Here we report the defect formation energy, outward shift of the neighbours and maximum shift of a host atom for 7 point defects in crystals that contain nitrogen, all calculated with LDA using SIESTA.

| crystal | crystal structure | defect | defect formation energy (eV) | mean outward shift of neighbours (Å) | max. shift of a host atom (Å) |
|---|---|---|---|---|---|
| Li4IN | R-3m | I vacancy, cell of 23 atoms | 4.000 | −0.10 | 0.1 |
| ZrIN | R-3m | Zr vacancy, cell of 23 atoms | 9.924 | 0.18 | 0.2 |
| Al4In2P5N | Cm | P-on-Al antisite (site 3 of 4), cell of 24 atoms | 2.312 | −0.04 | 0.1 |
| SiGe5N8 | R-3m | N vacancy (next to 4 Ge), cell of 27 atoms | 3.392 | −0.03 | 0.2 |
| InN | rock salt | In vacancy, cell of 31 atoms | 4.242 | 0.15 | 0.2 |
| Cu3N | ReO3 type | N vacancy, cell of 31 atoms | 2.088 | −0.11 | 0.1 |
| Si3N4 | I-43d | N vacancy, cell of 27 atoms | 6.207 | −0.07 | 0.1 |

The N vacancy in Cu3N shows the smallest outward shift of the neighbours (−0.11 Å), while the Zr vacancy in ZrIN shows the largest (0.18 Å). In most cases, a crystal whose maximum shift of a host atom is larger also has a larger outward shift of the neighbours.